The table lists lattice parameter c and volume per atom for 6 crystals of the CdI2 type, all calculated at the r2SCAN+rVV10 level with VASP.

| crystal | c (Å) | volume per atom (Å³) |
|---|---|---|
| ZrTe2 | 6.74 | 31.030 |
| ZrSe2 | 6.19 | 25.677 |
| ZrS2 | 5.86 | 22.820 |
| SnCl2 | 5.69 | 29.455 |
| PtTe2 | 5.30 | 25.050 |
| PdS2 | 4.81 | 17.555 |

Of all entries, ZrTe2 has the largest volume per atom (31.030 Å³) and PdS2 the smallest (17.555 Å³). In general, lattice parameter c and volume per atom go up together here, with a few departures. ZrSe2 and SnCl2 go against this: ZrSe2 has the larger lattice parameter c (6.19 Å against 5.69 Å), yet its volume per atom is smaller, 25.677 Å³ against 29.455 Å³. Series with one element replaced by the next heavier one in its group: ZrS2 22.820 Å³, ZrSe2 25.677 Å³, ZrTe2 31.030 Å³. The volume per atom increases at each step.